**Cadmium-doped crystals: change in volume per atom and distance to the site's neighbours**

The following change in volume per atom and distance to the site's neighbours values were obtained from SIESTA 5.4.2 calculations with PBE. The set comprised 6 cadmium-doped crystals.

```
crystal    crystal structure                      defect  change in volume (%)  mean distance to neighbours (Å)
Au5Sn                    R32  Cd-doped, cell of 24 atoms                −0.737                            2.956
LiZn3SbO6               R-3c  Cd-doped, cell of 44 atoms                 2.800                            2.361
InH2F                 P4/mmm  Cd-doped, cell of 32 atoms                −0.718                            1.917
Li                      R-3m  Cd-doped, cell of 48 atoms                −0.928                            2.972
LiZnN           half-Heusler  Cd-doped, cell of 48 atoms                 4.283                            2.312
KAg2SbS4               I-42m  Cd-doped, cell of 32 atoms                 1.172                            2.622
```

The change in volume per atom was largest for Cd-doped LiZnN (4.283 %) and smallest for Cd-doped Li (−0.928 %). Crystals with a larger distance to the site's neighbours generally had a smaller change in volume per atom. Against the tendency, Cd-doped LiZn3SbO6 shows a larger distance to the site's neighbours than Cd-doped InH2F (2.361 Å vs. 1.917 Å), while its change in volume per atom is larger (2.800 % vs. −0.718 %).